This section reports the minimum direct gaps of 9 crystals that contain germanium. The values were calculated with GPAW, using r2SCAN. The geometries were taken from an earlier relaxation with r2SCAN+D3(BJ). The column of mean atomic mass is given for reference and follows from the formula alone.

```
crystal	mean atomic mass (u)	minimum direct gap (eV)
Ge2H2O3 (R-3)	27.90	5.239
GeSnS4 (I4_1/a)	53.26	1.657
GeC (P6_3/mmc)	42.32	1.577
GeSnS4 (P3m1)	53.26	1.218
GeSeS (P3m1)	61.22	1.028
GeSnSe3S (P3m1)	76.72	0.788
GeSn3Se8 (P-3m1)	88.38	0.704
GeSnSe4 (P-3m1)	84.54	0.684
GePbP2 (P3m1)	85.44	0.648
```

In general, the mean atomic mass is lower where the minimum direct gap is larger. Compare GeSnS4 (I4_1/a) and GeC: the minimum direct gap is larger for GeSnS4 (I4_1/a) (1.657 eV against 1.577 eV), whereas the mean atomic mass of GeSnS4 (I4_1/a) is higher (53.26 u against 42.32 u). This does not follow the tendency.